Crystals that contain selenium: maximum atomic spin moments

I computed maximum atomic spin moments for 7 crystals that contain selenium with AM05, using SIESTA 5.4.2. The results are in the table. I relaxed all crystal structures with PBEsol before these calculations. Unlike the other columns, the mean atomic mass needs no calculation. The formula gives it.

| crystal | mean atomic mass (u) | max. spin moment of an atom (μB) |
|---|---|---|
| Zr2HfTiSe8 (Pmm2) | 87 | 0.5 |
| VSe2 (Imma) | 70 | 1.2 |
| FeCu3Se2S2 (Cmm2) | 59 | 2.5 |
| FeCu3Se4 (P-43m) | 70 | 2.6 |
| TaFeSe2O2 (P2/m) | 71 | 3.1 |
| MnSe (NiAs type) | 67 | 3.9 |
| Mn2TeSe (Cm) | 79 | 4.3 |

The maximum atomic spin moment ranges from 0.5 μB for Zr2HfTiSe8 to 4.3 μB for Mn2TeSe. In this table the mean atomic mass does not follow the maximum atomic spin moment in any clear way.